## The bulk modulus and Debye temperature of crystals that contain rhenium from calculation

Table 1 lists the bulk modulus and Debye temperature of 14 crystals that contain rhenium. I calculated all values with MACE-MPA-0 in MACE.

| crystal | structure | bulk modulus (GPa) | elastic Debye temperature (K) |
|---|---|---|---|
| MnReSb8 | P1 | 48.20 | 212 |
| Mn2CdReGe2 | Cccm | 96.99 | 321 |
| La2ReO5 | P4/n | 132.17 | 353 |
| Y2Re4Si2BC | C2/m | 176.76 | 327 |
| Re2MoO9 | P4/mmm | 207.09 | 588 |
| CrRe2 | P-3m1 | 234.77 | 273 |
| TaNb2Re | P2/m | 254.07 | 315 |
| V2Ga2CoRe3 | R3m | 263.19 | 376 |
| FeCuRe2 | Pmm2 | 263.79 | 315 |
| ReW6Mo | Pmmm | 307.35 | 299 |
| ReW6Mo | P-4m2 | 308.05 | 298 |
| ReMo4 | C2/m | 309.18 | 407 |
| Pt3Re | I4/mmm | 324.22 | 337 |
| TaReW | Amm2 | 348.59 | 354 |

I find the highest bulk modulus for TaReW (348.59 GPa) and the lowest bulk modulus for MnReSb8 (48.20 GPa). Knowing the bulk modulus of a crystal here gives no clear indication of its Debye temperature. Averaged over the 3 crystals that contain tungsten, the bulk modulus is 321.33 GPa. For the other crystals the mean is 210.04 GPa.